Crystals with the zinc-blende structure: shear modulus, lattice parameter a and elastic constant C12

The shear modulus, lattice parameter a and elastic constant C12 of 11 crystals with the zinc-blende structure were calculated with SevenNet-l3i5+D3(BJ) in SevenNet and are gathered in the table that follows.

| crystal | shear modulus (GPa) | a (Å) | C12 (GPa) |
|---|---|---|---|
| HgSe | 10 | 6.191 | 44 |
| CdSe | 12 | 6.126 | 45 |
| InAs | 20 | 6.118 | 45 |
| MgSe | 16 | 5.918 | 41 |
| GaAs | 28 | 5.683 | 54 |
| AlAs | 30 | 5.670 | 61 |
| ZnSe | 21 | 5.666 | 59 |
| BeSe | 41 | 5.118 | 67 |
| InN | 46 | 5.025 | 112 |
| BAs | 59 | 4.773 | 100 |
| GaN | 89 | 4.518 | 147 |

Sorting the table by shear modulus shows the elastic constant C12 changing in the same direction in most cases, if not in all. Compare MgSe with HgSe. The former has the higher shear modulus, 16 GPa against 10 GPa, but its elastic constant C12 is lower, 41 GPa against 44 GPa. The highest elastic constant C12 in the set belongs to GaN (147 GPa), and the lowest belongs to MgSe (41 GPa).